Minimum direct gap, electron affinity and ionisation energy of films that contain selenium

The table holds calculated minimum direct gap, electron affinity and ionisation energy for 6 films that contain selenium. The method was HSEsol, and the program was the unnamed code. Structure relaxation was done earlier, with PBEsol.

```
crystal               crystal structure                     film  minimum direct gap (eV)  electron affinity (eV)  ionisation energy (eV)
Zn5Se2S3(100)                        C2                   17.3 Å                      2.3                   4.092                     6.4
Pb5TeSeS3(11-20)                    R3m                    8.6 Å                      1.7                   3.343                     5.0
Zn5TeSe4(100)                     I-4m2                    8.1 Å                      2.5                   3.383                     5.9
Ti3Se2O4(001)                         –   7 Å, Se at the surface                      1.4                   5.337                     6.8
Hf2Ti2SeO7(100)                       –  12 Å, Se at the surface                      2.3                   4.272                     6.5
Ba6Sn3Pb3Se4O14(100)                  –   9 Å, Se at the surface                      0.7                   6.265                     6.9
```

Of all the crystals, Ba6Sn3Pb3Se4O14(100) has the largest electron affinity. It is 6.265 eV. At the other end stands Pb5TeSeS3(11-20), with 3.343 eV. The order by electron affinity and the order by ionisation energy are the same. This holds for every crystal in the table. 3 crystals in the table contain oxygen. Their mean electron affinity is 5.291 eV. The other crystals have a mean electron affinity of 3.606 eV.